Computed longitudinal speed of sound, elastic constant C12 and elastic constant C11 in crystals that contain magnesium

The table below lists the longitudinal speed of sound, elastic constant C12 and elastic constant C11 of 10 crystals that contain magnesium, which I calculated with PET-OMat-S in UPET.

```
crystal    structure  longitudinal speed of sound (km/s)  C12 (GPa)  C11 (GPa)
MgCdHgTe3       P3m1                               3.032         26       55.5
Mg2ZnTe2S       P3m1                               3.868         30       54.7
Mg3Ag2Te4      P-43m                               3.206         34       44.9
Mg5Se4S          R3m                               4.742         35       71.2
Mg2SnS3        P-3m1                               5.703         38      110.9
Mg4As2Te       P-6m2                               4.086         39       65.1
Mg4CdO5        I-4m2                               6.703         48      182.7
MgPt2W        P4/mmm                               4.271         51      330.1
MgMnC2O6         R-3                               7.189         70      211.9
MgRuO3           R-3                               6.325        117      188.8
```

On the whole, crystals with a higher elastic constant C11 also have a higher elastic constant C12, though the rule is not strict. I would point to MgCdHgTe3 and Mg3Ag2Te4 as a case that goes against this. Although MgCdHgTe3 has the higher elastic constant C11 (55.5 GPa, compared with 44.9 GPa), its elastic constant C12 (26 GPa) is lower than that of Mg3Ag2Te4 (34 GPa). Another exception I want to point out is MgPt2W against MgRuO3: MgPt2W has the higher elastic constant C11 (330.1 GPa versus 188.8 GPa), but its elastic constant C12 of 51 GPa is lower than the 117 GPa of MgRuO3. At one end of the range in elastic constant C12 stands MgRuO3 with 117 GPa, at the other MgCdHgTe3 with 26 GPa.